Listed in this table are 19 crystals that contain titanium, together with their band gap and effective electron mass. All values were calculated with PBEsol using FLEUR MaX-R8.1. The crystal structures had previously been relaxed with r2SCAN, and these calculations were made on the relaxed structures.

```
crystal            structure  band gap (eV)  electron mass (mₑ)
SrTi2PbO6             P4/mmm           1.88               0.629
TiRhAs          half-Heusler           0.81               0.615
BaTiO3      cubic perovskite           1.77               0.580
BaTiSO2               P4/mmm           0.56               0.362
Ba2ZrTiO6              Fm-3m           2.33               0.603
TiZnN2                  P3m1           1.03               1.575
Ti2SiGeO8               Immm           1.14               0.674
HfTiPb2O6              Fm-3m           2.39               0.788
BaCaZrTiO6             F-43m           2.38               0.589
MgTiO3                   R3c           3.46               1.877
LiTiAlPd               F-43m           0.83               2.071
TiC              zinc blende           0.39               0.513
Ba2TiPbO6             P4/mmm           0.76               0.293
BaCaTi2O6             P4/mmm           1.80               0.563
TiAlAu          half-Heusler           0.71               0.606
TiGaAu          half-Heusler           0.63               0.698
Ca2ZrTiO6              Fm-3m           2.44               0.571
TiCoBi          half-Heusler           0.92               2.095
BaSrZrTiO6             F-43m           2.37               0.584
```

The values of the band gap and those of the effective electron mass vary independently of one another, as far as this table shows.